## Computed distance to the site's neighbours and substitution energy for point defects in crystals that contain tungsten

The following table holds distance to the site's neighbours and substitution energy of 9 point defects in crystals that contain tungsten, as computed with PBE+D3(BJ) in VASP 6.6.1.

| crystal | crystal structure | defect | mean distance to neighbours (Å) | substitution energy (eV) |
|---|---|---|---|---|
| NbWS4 | P-6m2 | Br-doped, cell of 24 atoms | 2.60 | 1.0 |
| WMo3S8 | P-6m2 | Ga-doped, cell of 48 atoms | 2.43 | 4.7 |
| NbW3S8 | Pmm2 | Br-doped, cell of 24 atoms | 2.60 | 0.0 |
| HfW3S8 | P-6m2 | Sc-doped, cell of 36 atoms | 2.54 | -0.6 |
| Ta2W2TeSe7 | P3m1 | Br-doped, cell of 36 atoms | 2.63 | 0.8 |
| NbWMo2S8 | Pmm2 | Se-doped, cell of 24 atoms | 2.55 | 0.6 |
| ZrWS4 | P-6m2 | In-doped, cell of 24 atoms | 2.60 | 3.9 |
| W2Mo2SeS7 | P3m1 | Br-doped, cell of 48 atoms | 2.62 | 1.1 |
| W2SeS3 | P3m1 | N-doped, cell of 24 atoms | 2.00 | 1.7 |

The substitution energy and the distance to the site's neighbours vary here without any clear connection. Among these crystals, Ga-doped WMo3S8 shows the highest substitution energy (4.7 eV), while Sc-doped HfW3S8 shows the lowest (-0.6 eV). Each defect is neutral, and its energy counts atoms exchanged with the pure elements.